# Table: maximum zone-centre phonon frequency without LO shift and volume per atom for crystals that contain titanium

Below are calculated maximum zone-centre phonon frequency without LO shift and volume per atom for 11 crystals that contain titanium. The method throughout is PBEsol, and the code is the unnamed code.

```
crystal,structure,"max. phonon at Γ, no LO shift (cm⁻¹)",volume per atom (Å³)
ZrHf2TiO8,P-42m,729,10.7
Ti3N,P6_322,601,13.5
Ti3Ta3Al2C4,P-3m1,674,12.7
Ti8Si7Ge,Pmmm,383,14.3
TiTaNb2C4,P2/m,721,10.7
Ti5Ni3,P4/mmm,303,13.9
Ti3VO8,Cm,825,11.6
Ti2PtSi2,P4/mbm,491,14.5
HfTiO4,P-4m2,691,10.3
TiCu2Mo,P-6m2,254,13.7
Ti2SiGe,P2/m,353,14.8
```

The maximum zone-centre phonon frequency without LO shift ranges from 254 cm⁻¹ for TiCu2Mo up to 825 cm⁻¹ for Ti3VO8. Where the maximum zone-centre phonon frequency without LO shift is higher, the volume per atom is usually smaller. For Ti3VO8 and HfTiO4 the rule breaks down. The maximum zone-centre phonon frequency without LO shift is 825 cm⁻¹ for Ti3VO8 and 691 cm⁻¹ for HfTiO4, while the volume per atom is 11.6 Å³ for Ti3VO8 and 10.3 Å³ for HfTiO4, so the volume per atom of Ti3VO8 is larger.